The mean nearest-neighbour distance, phonon-limited electron mobility at 300 K and phonon-limited hole mobility at 300 K of 9 crystals with the half-Heusler structure were calculated with r2SCAN in VASP and are gathered in the table that follows. For the mobility, the bands were fitted to HSE06 in VASP, and the electron–phonon couplings come from a GGA in Quantum ESPRESSO.

| crystal | mean nearest-neighbour distance (Å) | electron mobility at 300 K (cm²/(V s)) | hole mobility at 300 K (cm²/(V s)) |
|---|---|---|---|
| BaSrSn | 3.5648 | 26 | 16.47 |
| BaSrSi | 3.3941 | 19 | 25.34 |
| LiMgP | 2.5909 | 271 | 48.44 |
| HfGaAu | 2.6902 | 331 | 78.58 |
| NbRuBi | 2.7179 | 331 | 107.95 |
| LiAlC | 2.1204 | 983 | 128.97 |
| HfRhAs | 2.6138 | 416 | 227.82 |
| ScAuSi | 2.6680 | 179 | 509.78 |
| NbGaPt | 2.6094 | 1402 | 967.61 |

As a rule, though with exceptions, a crystal whose phonon-limited electron mobility at 300 K is higher has a smaller mean nearest-neighbour distance. Not every pair follows it, however. For NbRuBi the phonon-limited electron mobility at 300 K is 331 cm²/(V s) and for ScAuSi it is 179 cm²/(V s), so NbRuBi has the higher phonon-limited electron mobility at 300 K, but its mean nearest-neighbour distance of 2.7179 Å is larger than the 2.6680 Å found for ScAuSi. The largest mean nearest-neighbour distance in the set belongs to BaSrSn (3.5648 Å), and the smallest belongs to LiAlC (2.1204 Å).